# Mean nearest-neighbour distance, Debye temperature and Young's modulus of crystals of space group P-4m2 that contain carbon

Using UPET at the PET-OMat-S level, the mean nearest-neighbour distance, Debye temperature and Young's modulus were computed for 11 crystals of space group P-4m2 that contain carbon, and the table below reports them. The mean atomic mass is not a calculated result. It follows directly from the chemical formula.

\begin{tabular}{lrrrr}
\hline
crystal & mean nearest-neighbour distance (Å) & elastic Debye temperature (K) & Young's modulus (GPa) & mean atomic mass (u) \\
\hline
Y3V3Tl2C2 & 2.40 & 331.82 & 133 & 85.23 \\
Ti3V3Tl2C2 & 2.25 & 347.86 & 144 & 72.92 \\
Ge3C & 2.18 & 382.44 & 125 & 57.48 \\
TaSiC2 & 1.97 & 391.49 & 156 & 58.26 \\
Si2GeC & 2.08 & 493.80 & 135 & 35.20 \\
Sc2Fe3Ru3C2 & 2.13 & 508.94 & 248 & 58.47 \\
SnC3 & 1.81 & 607.57 & 254 & 38.69 \\
Si7C & 2.23 & 652.58 & 161 & 26.08 \\
Si3C & 2.07 & 713.06 & 189 & 24.07 \\
GeC3 & 1.73 & 1007.66 & 487 & 27.17 \\
SiC3 & 1.70 & 1398.72 & 557 & 16.03 \\
\hline
\end{tabular}

Among all entries, SiC3 shows the highest Debye temperature and Y3V3Tl2C2 the lowest Debye temperature, with values of 1398.72 K and 331.82 K respectively. As a broad tendency, the crystals with a higher mean atomic mass are the ones with a lower Debye temperature, though not in every case.

The comparison between Sc2Fe3Ru3C2 and Ge3C departs from this pattern, since Sc2Fe3Ru3C2 has the higher mean atomic mass, 58.47 u against 57.48 u, while its Debye temperature is higher, 508.94 K against 382.44 K. With one element stepping down its group through SiC3 1398.72 K, GeC3 1007.66 K, SnC3 607.57 K, the Debye temperature falls from each member to the next.